**Density and shortest interatomic distance for a set of crystals that contain caesium**

For 7 crystals that contain caesium, the density and shortest interatomic distance were calculated with r2SCAN, using the unnamed code. The values are given in the table below. It should be noted that the mean atomic mass is taken from the formula rather than from the calculations.

\begin{tabular}{lrrrr}
\hline
crystal & structure & mean atomic mass (u) & density (g/cm³) & shortest distance (Å) \\
\hline
CsCaH3 & cubic perovskite & 35 & 3.00 & 2.30 \\
CsOH & Cmc2\_1 & 50 & 4.47 & 0.97 \\
CsHS & I4/m & 55 & 3.50 & 1.35 \\
CsPbCl3 & cubic perovskite & 89 & 4.06 & 2.84 \\
Cs2AgBiBr6 & Fm-3m & 106 & 4.83 & 2.81 \\
CsBr & CsCl type & 106 & 4.38 & 3.74 \\
CsPbBr3 & cubic perovskite & 116 & 4.60 & 2.97 \\
\hline
\end{tabular}

CsBr is found to have the largest shortest interatomic distance in the table (3.74 Å), while CsOH has the smallest (0.97 Å). A larger shortest interatomic distance tends to go with a higher mean atomic mass in this table. CsCaH3 and CsOH run against this tendency. Although CsCaH3 has the larger shortest interatomic distance (2.30 Å, compared with 0.97 Å for CsOH), its mean atomic mass of 35 u is lower than the 50 u of CsOH. A mean shortest interatomic distance of 1.54 Å is found for the 3 crystals that contain hydrogen, compared with 3.09 Å for the rest.